**Calculated lattice parameter c and bulk modulus of crystals with the hcp structure**

We report the lattice parameter c and bulk modulus of 11 crystals with the hcp structure, calculated at the MEAM level with LAMMPS.

| crystal | c (Å) | bulk modulus (GPa) |
|---|---|---|
| Zr | 5.1252 | 97.01 |
| Pt | 4.5634 | 287.71 |
| Mg | 5.1971 | 36.99 |
| Ni | 4.0916 | 185.81 |
| Ir | 4.4525 | 371.15 |
| Pd | 4.5300 | 194.58 |
| Al | 4.7951 | 78.07 |
| Li | 5.0824 | 13.74 |
| Ti | 4.6874 | 109.91 |
| Y | 5.7618 | 44.94 |
| Co | 4.0757 | 195.28 |

Among all entries, Ir has the highest bulk modulus at 371.15 GPa, while Li has the lowest at 13.74 GPa. In general, lattice parameter c falls as bulk modulus rises in this set. An exception is Pt, whose bulk modulus of 287.71 GPa exceeds that of Ni (185.81 GPa), yet whose lattice parameter c (4.5634 Å) is larger than that of Ni (4.0916 Å).